Below are effective electron mass and minimum direct gap for 6 crystals that contain zinc. The values come from r2SCAN+rVV10 calculations run in VASP. Structures come from an earlier relaxation with PBE. Mean atomic mass is a property of the formula, not a result of these runs.

| crystal | mean atomic mass (u) | electron mass (mₑ) | minimum direct gap (eV) |
|---|---|---|---|
| ZnCd2Te2Se (P3m1) | 104 | 0.09 | 0.82 |
| Zn3CdTe3S (Pmm2) | 90 | 0.12 | 0.97 |
| ZnPbS2 (R-3m) | 84 | 0.22 | 1.28 |
| MgZnO2 (Cm) | 30 | 0.29 | 2.18 |
| ZnSnO2 (R3m) | 54 | 0.45 | 0.99 |
| ZnCO3 (R-3c) | 25 | 0.65 | 5.07 |

Mean atomic mass and effective electron mass tend to move in opposite directions. A higher mean atomic mass usually comes with a smaller effective electron mass. The tendency does not always hold. For ZnSnO2, the mean atomic mass is higher than for MgZnO2 (54 u against 30 u), and still its effective electron mass is larger (0.45 mₑ against 0.29 mₑ). Split the table into the 3 crystals that contain oxygen and the rest. The mean effective electron mass is 0.46 mₑ in the first group and 0.14 mₑ in the second. The effective electron mass ranges from 0.09 mₑ for ZnCd2Te2Se to 0.65 mₑ for ZnCO3.